**Films that contain platinum: work function and surface energy**

The following table holds calculated work function and surface energy for 9 films that contain platinum. We run all calculations with PBE in the unnamed code.

```json
[
  {"crystal": "Ni3Pt(100)", "crystal structure": "C2/m", "film": "8.5 Å", "work function (eV)": 5.2, "surface energy (J/m²)": 1.77},
  {"crystal": "HfPtBi(110)", "crystal structure": "I4mm", "film": "4.8 Å", "work function (eV)": 3.9, "surface energy (J/m²)": 0.97},
  {"crystal": "CoNiPt(11-20)", "crystal structure": "P3m1", "film": "4.0 Å", "work function (eV)": 4.8, "surface energy (J/m²)": 2.02},
  {"crystal": "Pt3W(100)", "crystal structure": "I4/mmm", "film": "9.8 Å", "work function (eV)": 5.3, "surface energy (J/m²)": 2.31},
  {"crystal": "PdPtSiGe(010)", "crystal structure": "P2_1/m", "film": "3.6 Å", "work function (eV)": 4.8, "surface energy (J/m²)": 0.95},
  {"crystal": "PdPt5Si3(100)", "crystal structure": "C2", "film": "6.1 Å", "work function (eV)": 5.1, "surface energy (J/m²)": 1.30},
  {"crystal": "LuScPt2Bi2(11-20)", "crystal structure": "R3m", "film": "7.0 Å", "work function (eV)": 3.9, "surface energy (J/m²)": 1.00},
  {"crystal": "Mg2PdPt(010)", "crystal structure": "C2/m", "film": "4.5 Å", "work function (eV)": 3.9, "surface energy (J/m²)": 1.14},
  {"crystal": "Li2Ga4PtRh(10-10)", "crystal structure": "R-3m", "film": "6.3 Å", "work function (eV)": 4.1, "surface energy (J/m²)": 1.01}
]
```

The table shows a tendency for surface energy and work function to rise together. One departure is seen for Mg2PdPt(010), whose surface energy of 1.14 J/m² is higher than the 0.95 J/m² of PdPtSiGe(010), while its work function of 3.9 eV is smaller than the 4.8 eV of PdPtSiGe(010).